**Computed band gap and mean nearest-neighbour distance for crystals that contain cadmium**

What follows are the calculated band gap and mean nearest-neighbour distance of 7 crystals that contain cadmium. The method was r2SCAN, and the program was VASP. The calculations did not produce the mean atomic mass. It follows from the formula of each crystal.

```
crystal,structure,mean atomic mass (u),band gap (eV),mean nearest-neighbour distance (Å)
Cd5HgTe3Se3,Cm,115.2,0.311,2.70
MgCd4HgSe6,Cm,95.7,0.997,2.63
CdPbP2,I-42d,95.4,0.000,2.59
ZnCdSiGeO6,Pc,37.4,2.938,1.88
BeCd2SeS2,Imm2,62.8,2.063,2.28
Cs2CdHgBr6,Fm-3m,105.8,0.149,3.01
CdAu2GeSe4,Amm2,111.9,0.000,2.50
```

- At the top of the mean nearest-neighbour distance scale sits Cs2CdHgBr6, with 3.01 Å. At the bottom sits ZnCdSiGeO6, with 1.88 Å.
- As a rule, the mean atomic mass is higher where the mean nearest-neighbour distance is larger.
- The tendency does not hold for MgCd4HgSe6 and CdAu2GeSe4. Of the two, MgCd4HgSe6 has the larger mean nearest-neighbour distance, at 2.63 Å compared with 2.50 Å. But its mean atomic mass of 95.7 u is lower than the 111.9 u of CdAu2GeSe4.